We begin with a table of 11 crystals of space group P-3m1 that contain fluorine. It shows the formation energy, minimum optical phonon frequency, elastic constant C13 and maximum zone-centre phonon frequency without LO shift of each crystal, calculated in SevenNet 0.13.0 with SevenNet-l3i5.

<table>
<tr><th>crystal</th><th>formation energy (eV/atom)</th><th>min. optical phonon at Γ (cm⁻¹)</th><th>C13 (GPa)</th><th>max. phonon at Γ, no LO shift (cm⁻¹)</th></tr>
<tr><td>Lu2YF9</td><td>-4.154</td><td>35.21</td><td>26</td><td>597.8</td></tr>
<tr><td>SrCa2F6</td><td>-3.966</td><td>89.82</td><td>57</td><td>354.5</td></tr>
<tr><td>BaCa2F6</td><td>-3.911</td><td>77.81</td><td>51</td><td>366.4</td></tr>
<tr><td>SrCd2F6</td><td>-2.805</td><td>66.32</td><td>71</td><td>342.7</td></tr>
<tr><td>Cs4NbPtF12</td><td>-2.674</td><td>22.95</td><td>7</td><td>621.9</td></tr>
<tr><td>Dy2CF2</td><td>-2.478</td><td>91.51</td><td>75</td><td>463.1</td></tr>
<tr><td>Cs4PtRuF12</td><td>-2.307</td><td>28.13</td><td>10</td><td>535.6</td></tr>
<tr><td>Cs4PtRhF12</td><td>-2.243</td><td>29.64</td><td>11</td><td>549.9</td></tr>
<tr><td>Cs4PtIrF12</td><td>-2.234</td><td>25.30</td><td>9</td><td>539.6</td></tr>
<tr><td>ZnCd2F6</td><td>-2.214</td><td>35.94</td><td>86</td><td>366.6</td></tr>
<tr><td>Cd2HgF6</td><td>-1.975</td><td>56.12</td><td>82</td><td>344.7</td></tr>
</table>

Among these crystals, the maximum zone-centre phonon frequency without LO shift is highest for Cs4NbPtF12 and lowest for SrCd2F6, with values of 621.9 cm⁻¹ and 342.7 cm⁻¹ respectively. There is a general tendency for the elastic constant C13 to be lower where the maximum zone-centre phonon frequency without LO shift is higher. The tendency does not hold for every pair. Compare ZnCd2F6 and SrCd2F6: ZnCd2F6 has the higher maximum zone-centre phonon frequency without LO shift (366.6 cm⁻¹ against 342.7 cm⁻¹), while its elastic constant C13 is higher (86 GPa against 71 GPa). If we separate the 4 crystals that contain caesium from the rest, we find an average maximum zone-centre phonon frequency without LO shift of 561.8 cm⁻¹ for this group and 405.1 cm⁻¹ for the remaining crystals.